**The elastic constant C12, elastic constant C44 and density of some crystals of three elements**

Below are 16 crystals of three elements. Their elastic constant C12, elastic constant C44 and density come from calculations with PET-OMat-S in UPET.

```json
[
  {"crystal": "Ta3MoC4", "structure": "Pm-3m", "C12 (GPa)": 159, "C44 (GPa)": 146.00, "density (g/cm³)": 12.9},
  {"crystal": "MnFe2Ni9", "structure": "P4/mmm", "C12 (GPa)": 130, "C44 (GPa)": 134.02, "density (g/cm³)": 8.7},
  {"crystal": "V2AlC", "structure": "R3m", "C12 (GPa)": 71, "C44 (GPa)": 129.90, "density (g/cm³)": 4.9},
  {"crystal": "Co2AgIr", "structure": "P4/mmm", "C12 (GPa)": 132, "C44 (GPa)": 96.46, "density (g/cm³)": 12.7},
  {"crystal": "Hf2CrN3", "structure": "I4/mmm", "C12 (GPa)": 161, "C44 (GPa)": 96.14, "density (g/cm³)": 11.4},
  {"crystal": "HfPtSi", "structure": "half-Heusler", "C12 (GPa)": 136, "C44 (GPa)": 83.73, "density (g/cm³)": 11.8},
  {"crystal": "TaNi6W", "structure": "P-6m2", "C12 (GPa)": 191, "C44 (GPa)": 75.03, "density (g/cm³)": 12.3},
  {"crystal": "CoNi2Pd2", "structure": "R3m", "C12 (GPa)": 132, "C44 (GPa)": 66.33, "density (g/cm³)": 10.1},
  {"crystal": "ZnCuP", "structure": "half-Heusler", "C12 (GPa)": 66, "C44 (GPa)": 50.40, "density (g/cm³)": 5.8},
  {"crystal": "Ba3Pb2O7", "structure": "I4/mmm", "C12 (GPa)": 43, "C44 (GPa)": 49.06, "density (g/cm³)": 7.4},
  {"crystal": "Ru4SiSn3", "structure": "R3", "C12 (GPa)": 121, "C44 (GPa)": 48.07, "density (g/cm³)": 9.9},
  {"crystal": "LaCdIr", "structure": "P-62m", "C12 (GPa)": 72, "C44 (GPa)": 39.55, "density (g/cm³)": 10.5},
  {"crystal": "ZnGeN2", "structure": "R-3m", "C12 (GPa)": 113, "C44 (GPa)": 23.36, "density (g/cm³)": 7.0},
  {"crystal": "TaSbS2", "structure": "P-6m2", "C12 (GPa)": 80, "C44 (GPa)": 9.68, "density (g/cm³)": 7.2},
  {"crystal": "MnZnF4", "structure": "I4_1/a", "C12 (GPa)": 79, "C44 (GPa)": 7.69, "density (g/cm³)": 4.5},
  {"crystal": "CaLi9Co2", "structure": "P6/mmm", "C12 (GPa)": 16, "C44 (GPa)": 5.83, "density (g/cm³)": 1.7}
]
```

There is a trend in the table. Crystals with a higher density tend to have a higher elastic constant C12. Ba3Pb2O7 and MnZnF4 go against this trend. The density of Ba3Pb2O7 is higher (7.4 g/cm³ against 4.5 g/cm³). But its elastic constant C12 is lower (43 GPa against 79 GPa). The density is highest for Ta3MoC4, at 12.9 g/cm³. It is lowest for CaLi9Co2, at 1.7 g/cm³.